Results for crystals that contain zirconium: longitudinal speed of sound and mean nearest-neighbour distance

The table below lists the longitudinal speed of sound and mean nearest-neighbour distance of 11 crystals that contain zirconium, which I calculated with MACE-MPA-0 in MACE.

```
crystal	structure	longitudinal speed of sound (km/s)	mean nearest-neighbour distance (Å)
Zr3N	R-3c	5.65	2.266
Zr2Hf3TiN6	C2/m	6.64	2.229
Mg2ZrSiO6	R3	7.78	1.899
ZrCo6Si3Ge3	P-6m2	6.58	2.391
ZrNi2PtSi4	Pm	5.18	2.371
ZrTi5O6	P-62m	6.81	2.067
ZrVSi4	P2	7.92	2.530
ZrHf3Nb2N6	P-3m1	6.34	2.239
ZrCoF6	Fm-3m	6.03	2.044
Lu2Zr2O7	Fd-3m	6.14	2.143
ZrHf3O8	I-42d	5.50	2.075
```

Plotting the mean nearest-neighbour distance against the longitudinal speed of sound for these crystals gave no clear pattern. The mean nearest-neighbour distance ranged from 1.899 Å for Mg2ZrSiO6 up to 2.530 Å for ZrVSi4.